# Calculated band gaps in crystals of space group P2_1/m that contain nitrogen

Calculations with PBE in SIESTA gave band gaps for 6 crystals of space group P2_1/m that contain nitrogen. The table collects the results. The crystal structures had been relaxed beforehand with PBEsol. The column of mean atomic mass needs no calculation. The formula fixes it.

| crystal | mean atomic mass (u) | band gap (eV) |
|---|---|---|
| ZrHfCN | 73.9 | 0.000 |
| Ge2SnN4 | 45.7 | 1.154 |
| Si2PbN4 | 45.6 | 0.985 |
| ZrSi2N4 | 29.1 | 1.868 |
| HfSi2N4 | 41.5 | 2.237 |
| Sc2InN3 | 41.1 | 1.234 |

In most pairs of crystals, the one with the larger band gap has the lower mean atomic mass. Compare Ge2SnN4 with Si2PbN4. The band gap of Ge2SnN4 is larger: 1.154 eV against 0.985 eV. The mean atomic mass of Ge2SnN4 is higher: 45.7 u against 45.6 u.

Split the table by whether the crystals contain silicon. The 3 that do have a mean band gap of 1.697 eV. The others have a mean of 0.796 eV. The band gap is largest for HfSi2N4 (2.237 eV). It is smallest for ZrHfCN (0.000 eV).